What follows are calculated distance to the site's neighbours and gap between filled and empty levels for 6 point defects in crystals that contain oxygen. I did the calculations in the unnamed plane-wave code at the CAM-B3LYP level.

```
crystal  crystal structure                      defect  mean distance to neighbours (Å)  gap between filled and empty levels (eV)
KNbO3                 P4mm  Se-doped, cell of 40 atoms                            2.423                                     4.533
Bi2SeO2             I4/mmm                      10% In                            2.305                                     3.879
HfO2              P4_2/nmc                       25% W                            2.023                                     6.079
Nb2O5                 C2/c  Sb-doped, cell of 42 atoms                            1.981                                     7.376
Ta2O5                 Cmmm  Cr-doped, cell of 28 atoms                            1.874                                     5.673
GeO2              P4_12_12  Se-doped, cell of 24 atoms                            1.819                                     7.360
```

I see a general trend: a larger distance to the site's neighbours usually comes with a smaller gap between filled and empty levels. An exception I noticed is Se-doped KNbO3: its distance to the site's neighbours of 2.423 Å is above the 2.305 Å of Bi2SeO2 with 10% In, but its gap between filled and empty levels, 4.533 eV, is larger than the 3.879 eV I get for Bi2SeO2 with 10% In. Of all the crystals here, Se-doped KNbO3 has the largest distance to the site's neighbours, 2.423 Å, and Se-doped GeO2 the smallest distance to the site's neighbours, 1.819 Å.